## Table of mean nearest-neighbour distance and formation energy for crystals that contain gallium

Each row gives the calculated mean nearest-neighbour distance and formation energy for one of 11 crystals that contain gallium. The calculations used optB88-vdW, run in SIESTA 5.4.2.

```
crystal            mean nearest-neighbour distance (Å)  formation energy (eV/atom)
La2GaPd2As (Imm2)                               2.7492                       −1.02
AlGaInSb3 (P3m1)                                2.7407                       −0.15
GaInAs2 (P3m1)                                  2.5526                       −0.26
Ga4Se3S (P3m1)                                  2.4750                       −0.66
Ga3InSeS3 (P3m1)                                2.4706                       −0.72
GaInP2 (P-4m2)                                  2.4630                       −0.30
AlGa2In2BAs6 (Cm)                               2.4026                       −0.21
Mg2VGaP4 (I-4)                                  2.3695                       −0.38
GaBP2 (P-4m2)                                   2.1409                       −0.22
LiGaO2 (P4_12_12)                               1.8904                       −2.20
Ga3InB2N6 (P3m1)                                1.7908                       −0.47
```

Knowing the formation energy of a crystal in this table says little about its mean nearest-neighbour distance. For the 6 entries that contain indium, the mean formation energy comes to −0.35 eV/atom. For the rest it is −0.90 eV/atom. AlGaInSb3 shows the highest formation energy of the set, −0.15 eV/atom, and LiGaO2 the lowest, −2.20 eV/atom.